Density and mean nearest-neighbour distance computed for crystals that contain magnesium

Listed below are the density and mean nearest-neighbour distance of 16 crystals that contain magnesium, as calculated using PET-MAD-S 1.6 and the UPET code. The mean atomic mass is not a calculated quantity but follows directly from the chemical formula.

```
crystal,mean atomic mass (u),density (g/cm³),mean nearest-neighbour distance (Å)
MgZnI4 (I4_1/amd),99.55,4.9,3.2111
MgCd2HgSe4 (Amm2),95.70,5.6,2.6212
MgPtAs2 (R3m),92.31,6.4,2.4413
MgSnTeSe (P4/mmm),87.40,5.4,2.9697
CaMgTe2Se8 (I-4),79.28,5.0,2.6897
CaMg2Pb (P4/mmm),73.97,4.4,3.2281
Sr3Mg2Zr3 (P-4m2),73.14,3.9,3.2754
MgCd3Se2S2 (P3m1),72.95,4.6,2.5482
Mg2PbSeS2 (P3m1),66.48,4.0,2.5524
NaMgGa8 (C2/m),60.51,5.2,2.6247
Mg2ZnIn (Imm2),57.20,4.6,2.8508
Mg5Cd3S8 (P3m1),44.70,3.1,2.4711
MgAl2InSi2 (Pmn2_1),41.54,3.7,2.6570
MgZn2O3 (Imm2),33.84,4.8,1.9683
Mg2AsN3 (Cmc2_1),27.59,3.8,1.8748
MgAl2 (Cmcm),26.09,2.4,2.8849
```

The density ranges from 2.4 g/cm³ for MgAl2 to 6.4 g/cm³ for MgPtAs2. The data suggest that the density is generally higher in crystals whose mean atomic mass is higher. An exception is Sr3Mg2Zr3: its mean atomic mass (73.14 u) is higher than that of MgZn2O3 (33.84 u), yet its density (3.9 g/cm³) is lower than that of MgZn2O3 (4.8 g/cm³). Each atom of Sr3Mg2Zr3 occupies more volume than in MgZn2O3 (30.770 Å³ against 11.807 Å³). This is the whole reason why Sr3Mg2Zr3 is the less dense of the two despite its heavier atoms, since density is the mean atomic mass divided by the volume per atom.